The table below lists the elastic constant C33 and lattice parameter a of 15 crystals of space group P-42m. All values were calculated with PET-OMAD-S in UPET. The calculations gave no indication of whether every crystal considered could be synthesized. Some were known only as hypothetical structures.

| crystal | C33 (GPa) | a (Å) |
|---|---|---|
| ScAl2GaN4 | 243.40 | 4.51 |
| Al2GaInN4 | 233.71 | 4.56 |
| Sc6AlInN8 | 181.84 | 4.80 |
| Al4AsPN2 | 172.65 | 4.95 |
| Si14GeC | 151.54 | 5.31 |
| Al4SbAsN2 | 146.85 | 4.80 |
| Y6AlInN8 | 132.12 | 5.11 |
| Al4SbAsP2 | 100.45 | 5.69 |
| Al4SbAs2P | 98.31 | 5.74 |
| TaNbCu6S8 | 94.87 | 5.43 |
| AlGaIn2As4 | 85.04 | 5.87 |
| Al4Bi2SbAs | 71.89 | 6.11 |
| Cd4TeSe2S | 61.56 | 6.12 |
| Li6WSiSe8 | 21.90 | 6.21 |
| Li2HgI4 | 16.59 | 6.30 |

The highest elastic constant C33 in the table was found for ScAl2GaN4 (243.40 GPa), the lowest for Li2HgI4 (16.59 GPa). In most cases, a larger lattice parameter a was accompanied by a lower elastic constant C33. A comparison of Al4AsPN2 and Al4SbAsN2 gave a contrary result: Al4AsPN2 had a larger lattice parameter a (4.95 Å, against 4.80 Å for Al4SbAsN2), but its elastic constant C33 was higher (172.65 GPa, against 146.85 GPa). Separating the 6 crystals that contain nitrogen from the others gave a mean elastic constant C33 of 185.09 GPa for the former and 78.02 GPa for the latter.